Volume per atom and formation energy in a set of crystals that contain oxygen

For 8 crystals that contain oxygen we calculated the volume per atom and formation energy with SevenNet-l3i5, using SevenNet, and the results are collected in the following table. We list the mean atomic mass for reference. It is worked out from the formula, not from the calculations.

```
crystal,structure,mean atomic mass (u),volume per atom (Å³),formation energy (eV/atom)
Gd2SeO,R-3m,102.4,19.5,-2.20
Sn2CO6,C222,38.4,16.9,-1.08
LaSn2PbO6,R32,68.0,14.6,-1.85
Ba3HfTi2O9,Amm2,55.3,13.9,-3.18
BaTiO3,P4mm,46.6,13.5,-3.09
PtRuO4,Cmmm,60.0,11.2,-0.79
ZrTiO4,I4_1/a,33.8,11.1,-3.17
AlGaO3,R3,28.9,9.9,-2.35
```

The volume per atom spans from 9.9 Å³ for AlGaO3 to 19.5 Å³ for Gd2SeO. Crystals with a higher mean atomic mass mostly have a larger volume per atom as well. PtRuO4 and Sn2CO6 go against this. Although PtRuO4 has the higher mean atomic mass of the two, 60.0 u against 38.4 u, its volume per atom is smaller, 11.2 Å³ against 16.9 Å³.